# Table: band gaps for crystals that contain oxygen

This table gives calculated band gaps for 8 crystals that contain oxygen. The calculations used PBEsol and were run in GPAW. The structures used here were not relaxed with the same method. They had been relaxed with PBE first. The mean atomic mass comes straight from the formula. It is not an output of the calculations.

```
crystal             mean atomic mass (u)  band gap (eV)
BaSr2Ru3O9 (Cmmm)                   50.7            0.0
ZrTiO4 (P2/c)                       33.8            2.7
LuAl2BiO6 (R3)                      53.4            2.9
GeO2 (P4_12_12)                     34.9            3.2
LiSn2BiO6 (P4/mmm)                  54.9            1.5
Sc2GaInO6 (P-6m2)                   37.0            2.1
TiNbPb2O6 (P4/mmm)                  65.1            0.0
Ba3CaSb2O (P4/mmm)                 101.7            0.0
```

The mean atomic mass and the band gap tend to move in opposite directions in this table. A crystal with a higher mean atomic mass will most often have a smaller band gap. A few may break the pattern. The trend does not hold for every pair. Compare LuAl2BiO6 with Sc2GaInO6. The mean atomic mass of LuAl2BiO6 is 53.4 u, that of Sc2GaInO6 is 37.0 u. But the band gap of LuAl2BiO6 is larger, at 2.9 eV against 2.1 eV.